### Results for crystals that contain indium: longitudinal speed of sound, Young's modulus and volume per atom

This table lists the longitudinal speed of sound, Young's modulus and volume per atom of 11 crystals that contain indium. All values were calculated with PBEsol in GPAW.

| crystal | structure | longitudinal speed of sound (km/s) | Young's modulus (GPa) | volume per atom (Å³) |
|---|---|---|---|---|
| Al2InP2N | I-4m2 | 6.40 | 115.0 | 17.7 |
| In3AgP2Te2 | P-4m2 | 3.85 | 54.0 | 28.8 |
| YInSi2O7 | C2 | 7.06 | 154.2 | 12.5 |
| LiInSn | half-Heusler | 3.68 | 60.9 | 24.7 |
| YInN2 | R-3m | 6.34 | 224.5 | 13.3 |
| In3SbAs2 | I-4m2 | 3.85 | 63.0 | 30.1 |
| In5Sb2As3 | Imm2 | 3.82 | 62.9 | 30.4 |
| CaMgInAgSe4 | I-4 | 3.60 | 23.8 | 28.6 |
| AlInAsP | Pmm2 | 5.23 | 90.4 | 24.0 |
| In3SbAsP | P3m1 | 3.99 | 64.1 | 29.1 |
| InSbTe2 | R-3m | 3.28 | 57.9 | 30.5 |

The largest volume per atom belongs to InSbTe2 (30.5 Å³). The smallest volume per atom belongs to YInSi2O7 (12.5 Å³). The volume per atom and the longitudinal speed of sound mostly move in opposite directions here. Where the volume per atom is larger, the longitudinal speed of sound is usually lower. The tendency does not always hold. For In3SbAs2 the volume per atom is 30.1 Å³, for CaMgInAgSe4 it is 28.6 Å³. The longitudinal speed of sound of In3SbAs2 is 3.85 km/s, which is higher than the 3.60 km/s of CaMgInAgSe4. The mean volume per atom is 30.0 Å³ for the 4 crystals that contain antimony. It is 21.4 Å³ for all the others.

Some of these crystals exist only on paper. Calculations of this kind cannot show which of them can be made.